### Table of band gaps for crystals of space group Cm that contain nitrogen

The values in this table are band gaps for 10 crystals of space group Cm that contain nitrogen, calculated in SIESTA 5.4.2 at the revPBE level. Before these calculations, the structures had been relaxed with a different method, PBE. Unlike the other columns, the mean atomic mass does not depend on the calculations. It is given by the formula.

| crystal | mean atomic mass (u) | band gap (eV) |
|---|---|---|
| TiCrCN | 31.47 | 0.00 |
| Nb2V2CN3 | 42.72 | 0.00 |
| B6SbN5 | 21.39 | 0.00 |
| Al2Ga2PN3 | 33.30 | 0.00 |
| Y2InBN4 | 44.93 | 0.35 |
| AlGaInN3 | 42.26 | 1.30 |
| B6PN5 | 13.82 | 1.51 |
| Y2ScBN4 | 36.20 | 1.73 |
| Y2AlBN4 | 33.95 | 1.88 |
| Ga3AlN4 | 36.52 | 2.22 |

A similar mean atomic mass does not mean a similar band gap. Al2Ga2PN3 has 33.30 u and Y2AlBN4 has 33.95 u, yet the band gaps are 0.00 eV and 1.88 eV. Comparing the mean atomic mass with the band gap across the table, no obvious trend shows up. Measured band gaps are usually larger than the ones revPBE gives.